For 9 point defects in crystals that contain iodine, the outward shift of the neighbours and maximum gap near the Fermi level were calculated with r2SCAN+D3(BJ) in VASP and collected in the table below.

| crystal | crystal structure | defect | mean outward shift of neighbours (Å) | max. gap near the Fermi level (eV) |
|---|---|---|---|---|
| BiI | C2/m | I vacancy (site 1 of 2), cell of 23 atoms | -0.22 | 0.41 |
| TaI2Cl2 | Immm | I vacancy (site 2 of 2), cell of 29 atoms | 0.09 | 0.62 |
| SbSI | Pnma | Sb-on-S antisite, cell of 24 atoms | 0.08 | 0.90 |
| ZrIN | R-3m | N vacancy, cell of 23 atoms | 0.05 | 1.02 |
| BiSeI | Pnma | I vacancy, cell of 23 atoms | -0.12 | 1.27 |
| BiSI | Pnma | I-on-Bi antisite, cell of 24 atoms | 0.12 | 1.30 |
| SbSeI | Pnma | Se vacancy, cell of 23 atoms | -0.18 | 1.59 |
| Mg3ICl5 | P31m | Mg-on-Cl antisite (site 1 of 2), cell of 27 atoms | -0.44 | 1.94 |
| Cd2I3Cl | R-3m | Cl-on-I antisite, cell of 24 atoms | -0.04 | 2.46 |

The outward shift of the neighbours ranged from -0.44 Å for the Mg-on-Cl antisite in Mg3ICl5 to 0.12 Å for the I-on-Bi antisite in BiSI. Between the outward shift of the neighbours and the maximum gap near the Fermi level, the table revealed no consistent tendency.